The Fermi velocity and density of states near the Fermi level of crystals that contain palladium

Calculations with LDA in SIESTA provide the Fermi velocity and density of states near the Fermi level of 14 crystals that contain palladium, which are set out in the table below. The calculations start from crystal structures that had already been relaxed with PBEsol. Unlike the other columns, the mean atomic mass is not calculated but simply follows from the formula of each crystal.

| crystal | structure | mean atomic mass (u) | mean Fermi velocity (×10⁵ m/s) | DOS within 0.2 eV of the Fermi level (states/eV per atom) |
|---|---|---|---|---|
| Au2PdSn | Heusler | 154.77 | 7.3 | 0.47 |
| Pd2RhIr | C2/m | 126.99 | 3.4 | 1.45 |
| PdTe | NiAs type | 117.01 | 5.9 | 0.49 |
| NbPd3 | I4/mmm | 103.04 | 4.6 | 0.47 |
| Ni2PdSn | Heusler | 85.63 | 5.6 | 0.60 |
| LiGaPd2 | Heusler | 72.38 | 6.6 | 0.43 |
| Co3Pd | Imm2 | 70.80 | 3.2 | 0.92 |
| Co3Pd | R-3m | 70.80 | 2.9 | 1.14 |
| Ni3Pd | Cmmm | 70.62 | 2.4 | 1.68 |
| FeCo2Pd | P-6m2 | 70.03 | 2.3 | 1.24 |
| MnFeNiPd | P4mm | 68.97 | 3.2 | 0.82 |
| Mn2CoPd | P4/mmm | 68.81 | 3.0 | 0.67 |
| Mg3Pd | Cu3Au type | 44.83 | 10.3 | 0.32 |
| MgPdO2 | R-3m | 40.68 | 1.6 | 1.29 |

Looking across the table, the Fermi velocity is mostly lower where the density of states near the Fermi level is higher, even if this does not hold for every pair of crystals. Pd2RhIr runs against this tendency: its density of states near the Fermi level of 1.45 states/eV per atom is higher than that of Co3Pd (R-3m) (1.14 states/eV per atom), yet its Fermi velocity, 3.4 ×10⁵ m/s, is higher than the 2.9 ×10⁵ m/s found for Co3Pd (R-3m). A further exception is found for Ni3Pd and MgPdO2. Of the two, Ni3Pd has the higher density of states near the Fermi level (1.68 states/eV per atom against 1.29 states/eV per atom), yet its Fermi velocity of 2.4 ×10⁵ m/s is higher than the 1.6 ×10⁵ m/s of MgPdO2. Taken as a group, the 4 crystals that contain cobalt show a mean Fermi velocity of 2.9 ×10⁵ m/s, compared with 5.1 ×10⁵ m/s for the others.